## Calculated mean nearest-neighbour distance, band gap and formation energy of crystals of space group R-3m that contain selenium

For 9 crystals of space group R-3m that contain selenium, the mean nearest-neighbour distance, band gap and formation energy were computed with r2SCAN using VASP 6.6.1, and the results are collected in the following table. The mean atomic mass listed for each crystal is fixed by its formula rather than computed.

| crystal | mean nearest-neighbour distance (Å) | band gap (eV) | mean atomic mass (u) | formation energy (eV/atom) |
|---|---|---|---|---|
| Li3AgSe2 | 2.5250 | 1.95 | 47.8 | -0.88 |
| Sn2Se3S | 2.6675 | 0.66 | 84.4 | -0.43 |
| ZrHfSe4 | 2.6679 | 0.00 | 97.6 | -1.19 |
| HfSn3Se8 | 2.7016 | 0.29 | 97.2 | -0.66 |
| NaGaSe2 | 2.7077 | 0.93 | 62.7 | -0.88 |
| LiInSe2 | 2.7745 | 1.29 | 69.9 | -0.99 |
| ZnSnSe2 | 2.7785 | 0.00 | 85.5 | -0.43 |
| Hg2SeS | 2.8042 | 0.00 | 128.1 | -0.07 |
| Sn2Te3Se | 2.8741 | 0.00 | 116.5 | -0.19 |

The mean band gap is 0.24 eV among the 4 crystals that contain tin and 0.83 eV among those that do not. The mean atomic masses roughly run against the band gaps, with the lower mean atomic masses found mostly among the crystals of larger band gap. A counterexample is HfSn3Se8, whose band gap (0.29 eV) is larger than that of ZnSnSe2 (0.00 eV) but whose mean atomic mass (97.2 u) is higher than the value for ZnSnSe2 (85.5 u).